### Summary of surface energy and mean nearest-neighbour distance for films that contain copper

Listed below are 14 films that contain copper together with their surface energy and mean nearest-neighbour distance. These values were obtained from PET-OMat-S calculations in UPET 0.3.1.

```
crystal,crystal structure,film,surface energy (J/m²),mean nearest-neighbour distance (Å)
MgCu2O3(010),Pmmn,4.8 Å,1.36,2.02
Cu3SbTe4(100),I-42m,12.1 Å,0.41,2.58
SrCu2Sb2(100),P4/nmm,9.0 Å,0.52,2.74
NiCu2Ag(100),I-4m2,5.5 Å,1.46,2.57
CoCu4(100),C2/m,11.0 Å,1.79,2.50
Ni2Cu5(100),C2/m,8.2 Å,1.86,2.47
YCu(110),CsCl type,7.3 Å,0.96,2.91
ErYCu2(110),Heusler,4.8 Å,0.86,2.72
Cu3Sn(100),Pmmn,6.4 Å,0.96,2.62
Ni3Cu4(100),C2/m,12.3 Å,1.92,2.46
Al2Cu(10-10),P-3m1,9.8 Å,1.03,2.51
CoCu2Ru(11-20),P3m1,6.4 Å,2.11,2.46
NiCuSb2(10-10),P-3m1,7.0 Å,0.67,2.51
CoNi2Cu(110),P4mm,5.3 Å,2.27,2.45
```

The highest surface energy in the table belongs to CoNi2Cu(110) (2.27 J/m²). The lowest belongs to Cu3SbTe4(100) (0.41 J/m²). In general, crystals with a higher surface energy have a smaller mean nearest-neighbour distance, although the relation is not strict. The tendency is not followed by YCu(110) and Cu3SbTe4(100). Here YCu(110) has the higher surface energy, 0.96 J/m² compared with 0.41 J/m², while its mean nearest-neighbour distance of 2.91 Å is larger than the value of 2.58 Å for Cu3SbTe4(100).